**Table of formation energy, mean nearest-neighbour distance and density of states near the Fermi level for crystals that contain boron**

Below are 17 crystals that contain boron with their formation energy, mean nearest-neighbour distance and density of states near the Fermi level. Each value was calculated in SIESTA with LDA.

\begin{tabular}{lrrr}
\hline
crystal & formation energy (eV/atom) & mean nearest-neighbour distance (Å) & DOS within 0.2 eV of the Fermi level (states/eV per atom) \\
\hline
MnCoB2 (I-4m2) & -0.5287 & 1.936 & 0.658 \\
AlBSb2 (P-3m1) & 0.3545 & 2.289 & 0.391 \\
BS (wurtzite) & 0.1964 & 1.899 & 0.326 \\
BSbAs2 (P-3m1) & 0.2654 & 2.314 & 0.324 \\
CoNiB2 (I-4m2) & -0.4407 & 1.909 & 0.309 \\
AlBP2 (P-3m1) & 0.0257 & 2.112 & 0.304 \\
BaPt2B2 (I4/mmm) & -0.3993 & 2.395 & 0.297 \\
CoPdB2 (I-4m2) & -0.2611 & 1.967 & 0.286 \\
AlBP2 (C2/m) & -0.0599 & 1.995 & 0.241 \\
BS (NiAs type) & 0.5931 & 2.188 & 0.189 \\
AgGeB (P6\_3/mmc) & 0.5790 & 2.306 & 0.153 \\
Al2B2AsN3 (Cm) & -0.7993 & 1.626 & 0.127 \\
Al2B2PN3 (Cm) & -0.8743 & 1.611 & 0.117 \\
GaB2As2P (P3m1) & 0.0044 & 2.112 & 0.111 \\
AlBAsN (P3m1) & -0.5330 & 2.074 & 0.109 \\
InB4Sb5 (Cm) & 0.4209 & 2.319 & 0.099 \\
GaB4PN4 (R3m) & -0.9299 & 1.622 & 0.051 \\
\hline
\end{tabular}

The table shows a trend. Where the formation energy is higher, the mean nearest-neighbour distance is mostly larger. One exception is BS (wurtzite). It has a higher formation energy than BaPt2B2 (0.1964 eV/atom against -0.3993 eV/atom), but its mean nearest-neighbour distance is smaller (1.899 Å against 2.395 Å).